**Computed bulk modulus, Young's modulus and volume per atom: crystals that contain selenium**

For this exercise we took 9 crystals that contain selenium and calculated their bulk modulus, Young's modulus and volume per atom with SevenNet-0, using SevenNet. The results are in the table. The mean atomic mass depended only on the formula, so it was not part of the calculated results.

```
crystal        structure  bulk modulus (GPa)  mean atomic mass (u)  Young's modulus (GPa)  volume per atom (Å³)
Zn5Te3Se2             Cm               47.27                    87                     45                27.090
Mg2TeSe           Pmn2_1               38.00                    64                     37                30.434
CaOsSeO2          P4/mmm              127.65                    68                     60                16.137
Li2Ga2Se3S            C2               33.29                    53                     41                23.257
MgCd4HgSe3S3          Cm               46.75                    84                     39                27.707
Zn2Cd2SeS3          P3m1               57.07                    66                     47                23.918
MnCdSe2            I-42d               52.65                    81                     39                27.818
Na2Ag2TeSe          P4mm               28.64                    78                     27                24.375
Mg3Zn2CdSe3S3       P31m               50.49                    54                     51                24.330
```

When we sorted the crystals by Young's modulus, the bulk modulus mostly rose along with it: where the Young's modulus was higher, the bulk modulus was usually higher too. The trend did not hold for every pair. Zn5Te3Se2 had the higher Young's modulus (45 GPa against 39 GPa), yet its bulk modulus (47.27 GPa) was lower than that of MnCdSe2 (52.65 GPa). It was also useful to average by group. For the 3 crystals that contain tellurium, the mean Young's modulus came to 36 GPa, compared with 46 GPa for the remaining crystals.